A table of effective electron mass and electron affinity for sheets that contain titanium

In this section we turn to 8 sheets that contain titanium, whose effective electron mass and electron affinity were calculated with PBE+D3(BJ) using GPAW 26.7.0 and are set out in the table below.

| crystal | form | electron mass (mₑ) | electron affinity (eV) |
|---|---|---|---|
| ZrTiN2Cl2 | single layer | 0.3 | 5.47 |
| Hf2TiSnS8 | 2 layers | 0.4 | 5.86 |
| Ti2CO2 | single layer | 0.5 | 5.70 |
| ZrHfTiS6 | single layer | 0.5 | 5.49 |
| ZrHf2TiS8 | 2 layers | 0.5 | 5.60 |
| Hf2TiS6 | 2 layers | 0.5 | 5.62 |
| Hf4TiS10 | 2 layers | 0.6 | 5.58 |
| TiSn2S6 | single layer | 0.8 | 5.79 |

Of the crystals listed, Hf2TiSnS8 has the largest electron affinity, 5.86 eV, and ZrTiN2Cl2 the smallest, at 5.47 eV. No clear connection between the effective electron mass and the electron affinity can be made out in this table.